**Band gaps of crystals that contain germanium**

Using GPAW 26.7.0 with LDA, I obtained band gaps for 8 crystals that contain germanium. These are listed in the table. All structures used here had first been relaxed with rev-vdW-DF2. I did not calculate the mean atomic mass. It is taken from the formula of each crystal.

| crystal | structure | mean atomic mass (u) | band gap (eV) |
|---|---|---|---|
| Zn3CuGe2O6 | P4mm | 41.74 | 0.000 |
| GeC | P-6m2 | 42.32 | 1.254 |
| CdGeN2 | P-6m2 | 53.26 | 0.000 |
| Ge2SbAsS5 | P3m1 | 55.80 | 0.460 |
| GePbO2 | Pnma | 77.96 | 1.651 |
| GeSnTeS | Pmc2_1 | 87.75 | 0.187 |
| Ge2Sn6Te2Se5S | Pm | 96.23 | 0.586 |
| Ge2Pb2TeSe3 | Pm | 115.52 | 0.216 |

The mean atomic mass and the band gap do not appear to be related in any clear way here. The mean atomic mass hardly separates Zn3CuGe2O6 from GeC (41.74 u against 42.32 u). The band gap, however, does: 0.000 eV for Zn3CuGe2O6, 1.254 eV for GeC. The band gaps here are from LDA, which usually gives smaller values than measurement.